The table below lists the lattice parameter c, Young's modulus, band gap and lattice parameter b of 16 crystals of space group Pm that contain germanium, all calculated with PBE in the unnamed plane-wave code.

| crystal | c (Å) | Young's modulus (GPa) | band gap (eV) | b (Å) |
|---|---|---|---|---|
| SiGe2SnO8 | 9.0555 | 306 | 1.4 | 2.9420 |
| Si2GeSnO8 | 8.9831 | 335 | 2.0 | 2.8874 |
| Ge3SnTe2Se2 | 8.6075 | 47 | 0.3 | 4.1763 |
| Hf5GeN8 | 8.5963 | 120 | 1.3 | 3.5040 |
| Ge3SnTe2S2 | 8.5246 | 40 | 0.6 | 4.0785 |
| Ge5SnN8 | 8.2837 | 168 | 1.3 | 3.1702 |
| SiGe3Sn2N8 | 8.2427 | 148 | 1.2 | 3.1917 |
| HfGe5N8 | 8.2397 | 145 | 1.5 | 3.1678 |
| Si2Ge3SnN8 | 8.1235 | 177 | 2.0 | 3.1040 |
| Si3Ge2SnN8 | 8.0693 | 205 | 2.4 | 3.0678 |
| HfSi4GeN8 | 7.9496 | 166 | 2.7 | 3.0308 |
| Si5GeN8 | 7.7454 | 286 | 3.9 | 2.9563 |
| Si7Ge | 6.7082 | 146 | 0.3 | 3.8736 |
| Ni2Ru2Si2GeSn | 6.5557 | 196 | 0.0 | 3.1962 |
| Ni3PtGe4 | 5.9775 | 157 | 0.0 | 3.5604 |
| Ni3PtSi3Ge | 5.8324 | 186 | 0.0 | 3.4520 |

Of all the crystals listed, Si2GeSnO8 has the highest Young's modulus, 335 GPa, while Ge3SnTe2S2 has the lowest, 40 GPa. Here the two properties run against each other: where the Young's modulus is higher, the lattice parameter b is usually smaller. A departure from this is found for Ni2Ru2Si2GeSn and HfSi4GeN8. Although the Young's modulus of Ni2Ru2Si2GeSn is higher (196 GPa versus 166 GPa), its lattice parameter b is larger (3.1962 Å versus 3.0308 Å). The Young's modulus alone does not settle the lattice parameter b. For SiGe3Sn2N8 and Si7Ge, the Young's modulus is 148 GPa and 146 GPa, nearly equal, but the lattice parameter b is 3.1917 Å and 3.8736 Å. Measured band gaps are usually larger than those calculated with PBE. Calculations like these do not show whether all of these crystals can be made, and some of them exist only on paper.